**Computed effective hole mass, effective electron mass and band gap, crystals that contain strontium**

Calculated effective hole mass, effective electron mass and band gap for 14 crystals that contain strontium are tabulated here. Method: PBEsol, program: FLEUR. The crystal structures had been relaxed with PBE before these calculations.

| crystal | structure | hole mass (mₑ) | electron mass (mₑ) | band gap (eV) |
|---|---|---|---|---|
| SrMg2Bi2 | P-3m1 | 0.07 | 0.03 | 0.36 |
| SrMg2Sb2 | P-3m1 | 0.22 | 0.30 | 0.95 |
| SrMg2As2 | P-3m1 | 0.24 | 0.36 | 1.29 |
| Sr4Sb2O | I4/mmm | 0.26 | 0.22 | 0.96 |
| SrMg2P2 | P-3m1 | 0.33 | 0.38 | 1.37 |
| SrMgZnN2 | P2/c | 0.35 | 0.14 | 1.00 |
| SrSnSe2 | Fd-3m | 0.67 | 0.25 | 1.40 |
| SrCaO2 | R-3m | 0.82 | 0.54 | 3.30 |
| BaSrCl2F2 | Imma | 1.43 | 0.58 | 5.51 |
| RbSrIBr2 | P4/mmm | 1.56 | 0.37 | 3.61 |
| SrCdF4 | P4/mmm | 2.09 | 0.50 | 3.77 |
| Sr2ZrHfO6 | I4/m | 2.31 | 0.66 | 3.77 |
| Sr3CdF8 | Pm-3m | 3.62 | 0.58 | 4.62 |
| SrPbF4 | R-3m | 5.50 | 0.61 | 4.53 |

Crystals with a larger effective electron mass mostly have a larger band gap. Sr2ZrHfO6 and BaSrCl2F2 run against this: Sr2ZrHfO6 has the larger effective electron mass (0.66 mₑ against 0.58 mₑ), yet its band gap is smaller, 3.77 eV against 5.51 eV. The effective electron mass is largest for Sr2ZrHfO6 and smallest for SrMg2Bi2, at 0.66 mₑ and 0.03 mₑ.

With PBEsol, expect band gaps somewhat smaller than the measured ones.